Each row of the table is one of 10 point defects in crystals that contain aluminium, and the columns give its outward shift of the neighbours and density of states near the Fermi level. The numbers were calculated in VASP with LDA.

| crystal | crystal structure | defect | mean outward shift of neighbours (Å) | DOS within 0.4 eV of the Fermi level (states/eV per atom) |
|---|---|---|---|---|
| HfAl2W3C2 | P3m1 | Hf-on-W antisite (site 3 of 3), cell of 32 atoms | 0.03 | 0.4 |
| AlIr | R-3m | Al-on-Ir antisite, cell of 32 atoms | 0.02 | 0.5 |
| Hf2Al3Au | R-3m | Al-on-Hf antisite, cell of 24 atoms | 0.01 | 0.5 |
| AlRu3 | Fm-3m | Ru vacancy (next to 8 Ru), cell of 31 atoms | 0.00 | 1.2 |
| ZrHfAl | Ima2 | Hf-on-Zr antisite, cell of 24 atoms | -0.01 | 1.0 |
| Al3NiPd | P3m1 | Al vacancy (next to 6 Al, 3 Ni and 3 Pd), cell of 29 atoms | -0.03 | 0.3 |
| Al8Co3 | C2/m | Al vacancy (site 4 of 4), cell of 32 atoms | -0.10 | 0.4 |
| BaAl4 | I4/mmm | Al vacancy (5-fold site), +1.5% biaxial strain in the (001) plane, cell of 24 atoms | -0.17 | 0.3 |
| AlInSbP | R3m | Sb vacancy, cell of 27 atoms | -0.31 | 0.2 |
| AlInSbAs | P3m1 | As vacancy, cell of 35 atoms | -0.53 | 0.2 |

As a rule, the outward shift of the neighbours is larger where the density of states near the Fermi level is higher. This is a tendency, not a strict law. The Hf-on-Zr antisite in ZrHfAl and the Hf-on-W antisite in HfAl2W3C2 are an example where the tendency fails: the density of states near the Fermi level of the Hf-on-Zr antisite in ZrHfAl is higher (1.0 states/eV per atom against 0.4 states/eV per atom), and still its outward shift of the neighbours, -0.01 Å, is smaller than the 0.03 Å found for the Hf-on-W antisite in HfAl2W3C2.